Results for crystals that contain chlorine: density and effective electron mass

We calculated density and effective electron mass for 7 crystals that contain chlorine with LDA. GPAW 26.7.0 was used for all runs. The results are listed below.

```
crystal,structure,density (g/cm³),electron mass (mₑ)
K2SnCl6,Fm-3m,3.05,0.4
InCdS2Cl,P2/m,4.86,0.2
K5SCl3,P-62m,1.60,0.5
RbCuPb2Cl6,P4/mmm,4.16,0.4
Li6MgCl8,Fm-3m,2.33,0.4
Cs2CdHgCl6,Fm-3m,4.82,0.2
Cs2Ge2Br3Cl3,Cm,4.29,0.1
```

A higher density tends to go with a smaller effective electron mass. This is a tendency, not a strict rule. An exception: InCdS2Cl has a higher density than Cs2Ge2Br3Cl3 (4.86 g/cm³ against 4.29 g/cm³), yet its effective electron mass of 0.2 mₑ is larger than the 0.1 mₑ of Cs2Ge2Br3Cl3. Of all crystals listed, InCdS2Cl has the highest density (4.86 g/cm³) and K5SCl3 the lowest (1.60 g/cm³).

The calculations say nothing about whether each crystal can be made. Some of them exist only on paper.